For 8 crystals that contain fluorine I computed the effective electron mass and minimum direct gap using r2SCAN as implemented in GPAW 26.7.0. The values are collected below.

| crystal | electron mass (mₑ) | minimum direct gap (eV) |
|---|---|---|
| InF (rock salt) | 0.2 | 1.07 |
| KNaBeF4 (P6_3) | 0.7 | 7.03 |
| PbClF (P4/nmm) | 0.4 | 3.87 |
| Rb2KScF6 (Fm-3m) | 0.5 | 7.43 |
| BaCaF4 (P4/mmm) | 0.7 | 6.97 |
| KCdF3 (cubic perovskite) | 0.5 | 5.69 |
| K2NaRhF6 (Fm-3m) | 2.0 | 2.54 |
| Ca2OF2 (Cmmm) | 0.6 | 3.81 |

In this set the minimum direct gap does not follow the effective electron mass in any clear way. The minimum direct gap ranges from 1.07 eV for InF to 7.43 eV for Rb2KScF6. These results say nothing about whether each crystal can actually be made, and some exist only on paper.